Collected below are 7 sheets that contain silicon and their ionisation energy and minimum direct gap, each value the result of a PBE+D3(BJ) calculation in Quantum ESPRESSO.

<table>
<tr><th>crystal</th><th>form</th><th>ionisation energy (eV)</th><th>minimum direct gap (eV)</th></tr>
<tr><td>SiS2</td><td>3 layers</td><td>6.438</td><td>3.2</td></tr>
<tr><td>SiSn3S8</td><td>single layer</td><td>6.577</td><td>1.2</td></tr>
<tr><td>SiGeP2</td><td>single layer</td><td>5.689</td><td>1.7</td></tr>
<tr><td>Hg2SiO4</td><td>single layer</td><td>6.651</td><td>2.9</td></tr>
<tr><td>SiP</td><td>2 layers</td><td>5.454</td><td>1.5</td></tr>
<tr><td>Si2CO2</td><td>2 layers</td><td>7.121</td><td>2.7</td></tr>
<tr><td>Si3As2O9</td><td>2 layers</td><td>6.570</td><td>5.2</td></tr>
</table>

No clear pattern links ionisation energy and minimum direct gap among these crystals.